Crystals that contain gallium: band gap and density

What follows are the calculated band gap and density of 11 crystals that contain gallium. The method was PBEsol, and the program was VASP.

\begin{tabular}{lrr}
\hline
crystal & band gap (eV) & density (g/cm³) \\
\hline
Al2GaAsP2 (I-4m2) & 1.395 & 3.41 \\
Al2Ga4SbP5 (Cm) & 0.570 & 3.92 \\
Al7GaSb4As4 (Cm) & 0.427 & 4.19 \\
Al2GaInSb2As2 (Pmm2) & 0.173 & 4.84 \\
Al2GaInO6 (P-6m2) & 1.964 & 5.10 \\
Ga7Sb4P3 (R3m) & 0.000 & 5.11 \\
Ga4In4Sb5As3 (Pmm2) & 0.000 & 5.59 \\
ScGa2Cu3O6 (C2/m) & 1.456 & 5.67 \\
Ga2AsN3 (R3) & 0.000 & 5.69 \\
Y2AlGa3In2O12 (R3) & 2.618 & 6.10 \\
GaCoCuSb (Pmc2\_1) & 0.000 & 8.61 \\
\hline
\end{tabular}

Sorting the crystals by band gap does not sort them by density in any recognisable way. The mean density comes to 4.15 g/cm³ for the 3 crystals that contain phosphorus. It comes to 5.72 g/cm³ for all the others.